Computed elastic constant C33 and bulk modulus across crystals that contain mercury

This table collects calculated elastic constant C33 and bulk modulus for 9 crystals that contain mercury, obtained with PET-MAD-S 1.6 in UPET 0.3.1. The column for mean atomic mass is derived from the formula alone.

| crystal | C33 (GPa) | mean atomic mass (u) | bulk modulus (GPa) |
|---|---|---|---|
| InHgPt (P3m1) | 114.13 | 170.2 | 93 |
| Zn5HgTe5S (P3m1) | 98.84 | 99.8 | 48 |
| Zn2HgSn3P6 (P-4m2) | 97.68 | 72.8 | 66 |
| ZnHg2Te2S (P3m1) | 89.09 | 125.6 | 45 |
| Cu2HgSiSe4 (I-4) | 81.00 | 84.0 | 62 |
| Zn2Cd3HgTe6 (P3m1) | 76.98 | 119.5 | 40 |
| CaHgF3 (R3c) | 53.67 | 59.5 | 57 |
| Sr2InCdHg4 (R-3m) | 52.38 | 150.6 | 39 |
| HgTe (P3_121) | 27.54 | 164.1 | 14 |

The highest elastic constant C33 in the table belongs to InHgPt (114.13 GPa), the lowest to HgTe (27.54 GPa). The bulk modulus generally follows the elastic constant C33: a higher elastic constant C33 mostly comes with a higher bulk modulus. The tendency does not hold for Zn5HgTe5S and Cu2HgSiSe4. With 98.84 GPa against 81.00 GPa, Zn5HgTe5S leads in elastic constant C33, while its bulk modulus of 48 GPa is lower than the 62 GPa of Cu2HgSiSe4. For the 4 crystals that contain zinc, the mean elastic constant C33 comes to 90.65 GPa. The remaining crystals average 65.74 GPa.

These calculations do not show whether all of these crystals can be made, and some exist only on paper.